The table lists effective hole mass and effective electron mass for 13 crystals of space group P-4, calculated with PBEsol in VASP 6.6.1.

| crystal | hole mass (mₑ) | electron mass (mₑ) |
|---|---|---|
| AlGa8InAs10 | 0.07 | 0.02 |
| ZnSnAsP | 0.07 | 0.03 |
| MgGeSbAs | 0.10 | 0.05 |
| Al2Ga2SbAsP2 | 0.20 | 0.15 |
| AlGa3In4N8 | 0.20 | 0.08 |
| ZnSiAsP | 0.23 | 0.40 |
| NaLi3Ga4S8 | 0.60 | 0.33 |
| Na3LiGa4S8 | 0.63 | 0.29 |
| LaSc2Al2Bi3O12 | 0.74 | 0.39 |
| Na6AsPSe8 | 0.74 | 0.44 |
| Na6AsPS8 | 0.97 | 0.58 |
| La2Y2ScAl3O12 | 1.09 | 0.71 |
| Sr4MgCdSi4O14 | 2.78 | 0.46 |

Crystals with a larger effective hole mass mostly have a larger effective electron mass. An exception: the effective hole mass of Na3LiGa4S8 is larger than that of ZnSiAsP (0.63 mₑ against 0.23 mₑ), whereas its effective electron mass is smaller (0.29 mₑ against 0.40 mₑ). La2Y2ScAl3O12 has the largest effective electron mass in the table, 0.71 mₑ. The smallest effective electron mass, 0.02 mₑ, belongs to AlGa8InAs10. Separating the 3 crystals that contain oxygen gives a mean effective electron mass of 0.52 mₑ for them and 0.24 mₑ for the rest.